Here are the calculated distance to the site's neighbours, gap between filled and empty levels and change in volume per atom of 12 selenium-doped crystals. Method: LDA, run in CP2K.

| crystal | crystal structure | defect | mean distance to neighbours (Å) | gap between filled and empty levels (eV) | change in volume (%) |
|---|---|---|---|---|---|
| BiSBr | Pnma | Se-doped, cell of 24 atoms | 2.89 | 0.09 | -0.294 |
| AlCdBiTe | R3m | Se-doped, cell of 28 atoms | 2.61 | 0.24 | -1.436 |
| Bi2Te2S | R-3m | Se-doped, cell of 35 atoms | 2.85 | 0.06 | -0.747 |
| AlIn3BiAs3 | Amm2 | Se-doped, cell of 32 atoms | 2.67 | 0.00 | -1.158 |
| GaP | zinc blende | Se-doped, cell of 32 atoms | 2.50 | 0.00 | 1.128 |
| GeBiSbTe4 | R3m | Se-doped, cell of 28 atoms | 2.86 | 0.23 | -1.010 |
| Si | Cmcm | Se-doped, cell of 36 atoms | 2.51 | 0.00 | 0.634 |
| CdSiP2 | I-42d | Se-doped, cell of 32 atoms | 2.48 | 0.51 | 2.248 |
| Cs2AgSbBr6 | Fm-3m | Se-doped, cell of 30 atoms | 2.53 | 0.00 | -1.407 |
| ZnS | zinc blende | Se-doped, cell of 32 atoms | 2.39 | 1.99 | 0.989 |
| Bi3Te2S | P-3m1 | Se-doped, cell of 48 atoms | 2.89 | 0.00 | -0.588 |
| Sb2Te3 | R-3m | Se-doped, cell of 35 atoms | 2.81 | 0.10 | -0.729 |

Knowing the distance to the site's neighbours of a crystal here does not tell much about its gap between filled and empty levels.